We calculated the formation energy and volume per atom of 15 crystals of space group I4/m. The calculations used PBEsol and were run in VASP. The mean atomic mass is not a result of the calculations. It follows from the formula.

| crystal | mean atomic mass (u) | formation energy (eV/atom) | volume per atom (Å³) |
|---|---|---|---|
| Mg2HfSnO6 | 44.2 | -2.4275 | 11.95 |
| Sr2ZrRuO6 | 46.4 | -2.6715 | 12.82 |
| Sr2ZnTeO6 | 46.4 | -2.1211 | 12.55 |
| Sr2MgWO6 | 47.9 | -2.8693 | 12.30 |
| Nb4CN4 | 48.9 | -1.0264 | 11.30 |
| Sr2TiPtO6 | 51.4 | -2.4647 | 11.97 |
| Sr2TaGaO6 | 52.2 | -2.8869 | 12.22 |
| Sr2CaReS6 | 59.4 | -1.2095 | 22.65 |
| NbPbO3 | 69.6 | -2.0133 | 15.28 |
| Cu4TeSe5 | 77.7 | -0.0249 | 18.02 |
| Ni4Re | 84.2 | -0.0752 | 11.07 |
| CuWPb2S6 | 85.4 | -0.3048 | 20.12 |
| Zr4HfSe10 | 88.9 | -1.0309 | 22.93 |
| Tl2TeS4 | 94.9 | -0.0585 | 26.52 |
| Ga2Te5 | 111.1 | -0.2124 | 30.13 |

Crystals with a larger volume per atom mostly have a higher mean atomic mass as well. Compare Sr2ZrRuO6 with Ni4Re. The volume per atom is 12.82 Å³ for Sr2ZrRuO6 and 11.07 Å³ for Ni4Re. The mean atomic mass is 46.4 u for Sr2ZrRuO6 and 84.2 u for Ni4Re, so it is lower for the crystal with the larger volume per atom. The volume per atom of Sr2CaReS6 is 22.65 Å³, close to the 22.93 Å³ of Zr4HfSe10. The mean atomic mass, however, is 59.4 u for Sr2CaReS6 and 88.9 u for Zr4HfSe10. The volume per atom is largest for Ga2Te5 (30.13 Å³) and smallest for Ni4Re (11.07 Å³). The 3 crystals that contain sulfur have a mean volume per atom of 23.10 Å³. The others have a mean of 15.21 Å³.